# Table of calculated maximum atomic spin moment, maximum gap near the Fermi level, distance to the site's neighbours and substitution energy: point defects in crystals that contain zinc

For 9 point defects in crystals that contain zinc, the maximum atomic spin moment, maximum gap near the Fermi level, distance to the site's neighbours and substitution energy were calculated with r2SCAN+D3(BJ)-ATM using the unnamed plane-wave code, and the results are given in the table.

```json
[
  {"crystal": "MgZnO2", "crystal structure": "Pmc2_1", "defect": "Ag-doped, cell of 32 atoms", "max. spin moment of an atom (μB)": 0.32, "max. gap near the Fermi level (eV)": 1.710, "mean distance to neighbours (Å)": 2.20, "substitution energy (eV)": 6.81},
  {"crystal": "TiZnO3", "crystal structure": "R-3", "defect": "Ag-doped, cell of 40 atoms", "max. spin moment of an atom (μB)": 0.45, "max. gap near the Fermi level (eV)": 2.397, "mean distance to neighbours (Å)": 2.23, "substitution energy (eV)": 4.04},
  {"crystal": "ZnGeO3", "crystal structure": "Pnma", "defect": "Ga-doped, cell of 40 atoms", "max. spin moment of an atom (μB)": 0.06, "max. gap near the Fermi level (eV)": 2.874, "mean distance to neighbours (Å)": 1.97, "substitution energy (eV)": 1.30},
  {"crystal": "Sr2ZnMoO6", "crystal structure": "I4/m", "defect": "V-doped, cell of 40 atoms", "max. spin moment of an atom (μB)": 0.09, "max. gap near the Fermi level (eV)": 2.105, "mean distance to neighbours (Å)": 1.88, "substitution energy (eV)": 0.95},
  {"crystal": "InGaZnO4", "crystal structure": "R3m", "defect": "N-doped, cell of 28 atoms", "max. spin moment of an atom (μB)": 0.49, "max. gap near the Fermi level (eV)": 1.319, "mean distance to neighbours (Å)": 2.13, "substitution energy (eV)": 5.15},
  {"crystal": "ZnMoO4", "crystal structure": "P2/c", "defect": "Ag-doped, cell of 24 atoms", "max. spin moment of an atom (μB)": 0.47, "max. gap near the Fermi level (eV)": 1.216, "mean distance to neighbours (Å)": 2.21, "substitution energy (eV)": 3.75},
  {"crystal": "KZn2BBr2O3", "crystal structure": "R32", "defect": "Sb-doped, cell of 63 atoms", "max. spin moment of an atom (μB)": 0.20, "max. gap near the Fermi level (eV)": 2.561, "mean distance to neighbours (Å)": 2.22, "substitution energy (eV)": 3.87},
  {"crystal": "ZnS", "crystal structure": "zinc blende", "defect": "Pt-doped, cell of 32 atoms", "max. spin moment of an atom (μB)": 0.85, "max. gap near the Fermi level (eV)": 1.446, "mean distance to neighbours (Å)": 2.38, "substitution energy (eV)": 3.45},
  {"crystal": "ZnTe", "crystal structure": "zinc blende", "defect": "Zr-doped, cell of 32 atoms", "max. spin moment of an atom (μB)": 1.18, "max. gap near the Fermi level (eV)": 1.265, "mean distance to neighbours (Å)": 2.83, "substitution energy (eV)": 1.08}
]
```

The maximum atomic spin moment is largest for Zr-doped ZnTe (1.18 μB) and smallest for Ga-doped ZnGeO3 (0.06 μB). Across the table, a larger maximum atomic spin moment mostly coincides with a smaller maximum gap near the Fermi level. One deviation is seen for Pt-doped ZnS compared with Ag-doped ZnMoO4: the maximum atomic spin moment is larger for Pt-doped ZnS (0.85 μB) than for Ag-doped ZnMoO4 (0.47 μB), whereas the maximum gap near the Fermi level of Pt-doped ZnS (1.446 eV) is larger than that of Ag-doped ZnMoO4 (1.216 eV). The defect energies are stated for neutral defects, with atoms exchanged with the pure elements.